**Crystals that contain oxygen: band gap and effective electron mass**

Calculations with LDA in Quantum ESPRESSO gave the band gap and effective electron mass of 7 crystals that contain oxygen. The table shows the results. A separate relaxation with PBEsol gave the crystal structures used here. The formula alone gives the mean atomic mass. No calculation is needed for it.

```
crystal,structure,mean atomic mass (u),band gap (eV),electron mass (mₑ)
CaTi2GeO6,Fm-3m,30,1.9,0.552
Si2GeSnO8,P-1,31,2.5,0.326
SrTiO3,I4/mcm,37,1.9,0.577
Zr3HfO8,I-42m,48,4.1,0.784
HfSn3O8,I-42m,55,1.7,0.225
ZrHf3O8,P2_1,63,3.8,1.335
NaTlO2,R-3m,65,0.6,0.221
```

There is a trend between the band gap and the effective electron mass. Crystals with a larger band gap mostly show a larger effective electron mass. Si2GeSnO8 and SrTiO3 break the pattern. The band gap is 2.5 eV for Si2GeSnO8 and 1.9 eV for SrTiO3. The effective electron mass is 0.326 mₑ for Si2GeSnO8 and 0.577 mₑ for SrTiO3, so that of Si2GeSnO8 is smaller.